Change in volume per atom and distance to the site's neighbours of point defects in crystals that contain palladium

The change in volume per atom and distance to the site's neighbours of 12 point defects in crystals that contain palladium were calculated with PET-MAD-S 1.6, using UPET 0.3.1, and are collected in the table.

| crystal | crystal structure | defect | change in volume (%) | mean distance to neighbours (Å) |
|---|---|---|---|---|
| InPd3 | I4/mmm | Cd-doped, cell of 32 atoms | -0.1 | 2.8385 |
| PdPtSi2 | Pmc2_1 | 12.5% Ge | 1.2 | 2.6414 |
| PdAs2 | Pa-3 | 12.5% S | -0.9 | 2.4819 |
| NiPdSi2 | P2_1/m | As-doped, cell of 32 atoms | 1.0 | 2.4616 |
| AlPd | P2_13 | Cd-doped, cell of 32 atoms | 1.5 | 2.7175 |
| Al2AgPd | Heusler | 6.25% Si | -0.1 | 2.6894 |
| In2Pd3PCl | R3m | S-doped, cell of 28 atoms | 0.4 | 2.3043 |
| Pd2Pt | P-3m1 | 25% Pb | 4.0 | 2.8273 |
| PdTe2 | CdI2 type | 16.7% Mo, −1% biaxial strain in the (0001) plane | 4.5 | 2.7387 |
| PdIrGe | P-62m | Si-doped, cell of 27 atoms | -0.6 | 2.5222 |
| CaPd2 | cubic Laves | 25% Na | -1.8 | 3.1967 |
| NiPdSi | Amm2 | Cu-doped, cell of 27 atoms | -0.9 | 2.4831 |

The table reveals no consistent connection between distance to the site's neighbours and change in volume per atom. Among the entries, the largest change in volume per atom belongs to PdTe2 with 16.7% Mo, at 4.5 %, and the smallest to CaPd2 with 25% Na, at -1.8 %. Cd-doped InPd3 and Pd2Pt with 25% Pb have nearly the same distance to the site's neighbours (2.8385 Å and 2.8273 Å), but their change in volume per atom differs clearly: -0.1 % against 4.0 %.